## Shortest interatomic distance and band gap of crystals of space group C2/m

For 10 crystals of space group C2/m, the shortest interatomic distance and band gap given here were computed at the PBEsol level using the unnamed code. Of the quantities listed, the mean atomic mass is the one determined by the formula and not by the calculations.

\begin{tabular}{lrrr}
\hline
crystal & shortest distance (Å) & band gap (eV) & mean atomic mass (u) \\
\hline
NaRhS2O8 & 1.446 & 1.35 & 26.50 \\
TiO2 & 1.764 & 2.81 & 26.62 \\
MnCuO2 & 1.807 & 0.00 & 37.62 \\
TiO & 1.971 & 0.00 & 31.93 \\
NaAuO2 & 2.009 & 1.23 & 62.99 \\
Cr2FeS4 & 2.225 & 0.00 & 41.15 \\
SiAs & 2.332 & 0.82 & 51.50 \\
TaAs2 & 2.437 & 0.00 & 110.26 \\
GeAs & 2.452 & 0.17 & 73.78 \\
Bi & 3.224 & 0.00 & 208.98 \\
\hline
\end{tabular}

Taken as a whole, the entries with a higher mean atomic mass also show a larger shortest interatomic distance in most cases. The trend does not hold for MnCuO2 and TiO. Although the mean atomic mass of MnCuO2 is higher (37.62 u compared with 31.93 u), its shortest interatomic distance of 1.807 Å is smaller than the 1.971 Å of TiO.

A mean shortest interatomic distance of 1.799 Å is found for the 5 crystals that contain oxygen, against 2.534 Å for all other entries. The largest shortest interatomic distance in the table belongs to Bi (3.224 Å), and the smallest to NaRhS2O8 (1.446 Å).